Calculated minimum direct gaps of crystals of space group P6_3/mmc

Calculations with HSE06@PBE in GPAW were carried out for 8 crystals of space group P6_3/mmc, and the resulting minimum direct gaps are tabulated below. The geometries were taken from an earlier relaxation carried out with r2SCAN. The mean atomic mass is included for reference. It is fixed by the formula and does not come from the calculations.

```
crystal,minimum direct gap (eV),mean atomic mass (u)
CaClF,7.3,31.51
AlInO3,4.4,37.96
SnO2,3.5,50.24
Ba3Ta2SnO9,3.4,69.11
AlBiO3,2.8,56.79
Cs3AgS,2.4,107.73
LiTaS2,2.1,63.00
GeTe,0.6,100.11
```

Crystals with a larger minimum direct gap are generally found to have a lower mean atomic mass, although the trend is not followed in every case. An exception to this is found in Ba3Ta2SnO9 and AlBiO3. The minimum direct gap of Ba3Ta2SnO9 is larger (3.4 eV against 2.8 eV), yet its mean atomic mass is higher, at 69.11 u compared with 56.79 u.